Calculated values of the band gap and effective hole mass follow for 19 crystals of three elements. The method is optB86b-vdW, and the program is VASP 6.6.1. The geometries come from an earlier relaxation with r2SCAN. Unlike the other columns, the mean atomic mass is fixed by the chemical formula.

| crystal | structure | mean atomic mass (u) | band gap (eV) | hole mass (mₑ) |
|---|---|---|---|---|
| TiSi3O8 | P2/m | 21.68 | 1.177 | 1.595 |
| ScAl3O6 | Cm | 22.19 | 4.297 | 2.301 |
| Si5GeC6 | P3m1 | 23.76 | 1.787 | 0.615 |
| ScAlO3 | Imma | 23.99 | 3.490 | 1.295 |
| SiGe3O8 | P2/m | 31.16 | 2.444 | 1.299 |
| RbHO | Cmcm | 34.16 | 3.179 | 1.926 |
| SiSn3O8 | P2/m | 42.68 | 1.524 | 1.590 |
| HfSiO4 | R-3m | 45.10 | 1.737 | 0.953 |
| Na2TaO3 | C2/m | 45.82 | 0.697 | 1.625 |
| LaScO3 | P3m1 | 46.37 | 3.513 | 2.002 |
| ScInN2 | Cm | 46.95 | 1.442 | 0.721 |
| LiBiO3 | R-3 | 52.78 | 1.339 | 2.915 |
| ZrHfO4 | R-3m | 55.62 | 3.462 | 0.719 |
| Si4Ge5Sn | I-4 | 59.42 | 0.546 | 0.121 |
| WSnO4 | P2_13 | 61.09 | 3.591 | 4.698 |
| Zn5Te2Se3 | R3m | 81.90 | 0.468 | 0.191 |
| CsSnBr3 | cubic perovskite | 98.27 | 0.549 | 0.058 |
| Tl2SeS | Ima2 | 129.95 | 0.351 | 0.514 |
| IrSnSe | P2_1/c | 129.97 | 0.466 | 0.331 |

- The band gap and the effective hole mass tend to rise together.
- An exception: ScAlO3, with a larger band gap than LiBiO3 (3.490 eV against 1.339 eV), has an effective hole mass of 1.295 mₑ, which is smaller than the 2.915 mₑ of LiBiO3.
- Highest value of effective hole mass: WSnO4, 4.698 mₑ. Lowest value: CsSnBr3, 0.058 mₑ.